This table collects the net spin moment per atom and degree of spin polarisation near the Fermi level of 14 crystals that contain cobalt. The values come from PBEsol calculations carried out in SIESTA 5.4.2. The crystal structures were relaxed beforehand with LDA. Unlike the other columns, the mean atomic mass requires no calculation, only the formula.

\begin{tabular}{lrrrr}
\hline
crystal & structure & mean atomic mass (u) & net moment per atom (μB) & degree of spin polarisation (\%) \\
\hline
Fe3Co2Pd2 & R3m & 71.2 & 1.7 & 67.17 \\
FeCo5Pd2 & P3m1 & 70.4 & 1.4 & 54.52 \\
MnCoNi3Pd3 & P-4m2 & 76.2 & 0.0 & 65.29 \\
CoRh & Cmmm & 80.9 & 1.2 & 47.52 \\
YV2CoH6 & Amm2 & 25.6 & 0.1 & 12.13 \\
CoAg & WC type & 83.4 & 0.8 & 74.18 \\
Co5Pd2Pt & P3m1 & 87.8 & 1.1 & 48.83 \\
FeCoNi4Pt2 & Pmmm & 92.5 & 1.0 & 67.45 \\
AlCo2Mo & Heusler & 60.2 & 0.6 & 12.94 \\
CoPt & R-3m & 127.0 & 1.1 & 63.59 \\
Fe3CoNiPd & Amm2 & 65.3 & 1.7 & 42.76 \\
Co3Pd4 & C2/m & 86.1 & 1.0 & 73.77 \\
CoNi4Pt2Ru & Pmmm & 98.1 & 0.3 & 30.09 \\
Sr2FeCoO6 & Fm-3m & 38.6 & 0.6 & 62.64 \\
\hline
\end{tabular}

Fe3Co2Pd2 and FeCoNi4Pt2 have nearly the same degree of spin polarisation near the Fermi level, 67.17 % and 67.45 %, but clearly different net spin moments per atom, 1.7 μB and 1.0 μB. Sorting by degree of spin polarisation near the Fermi level gives no consistent order in net spin moment per atom. Dividing the table by whether the crystals contain iron gives 5 crystals with a mean net spin moment per atom of 1.3 μB and a remainder with a mean of 0.7 μB.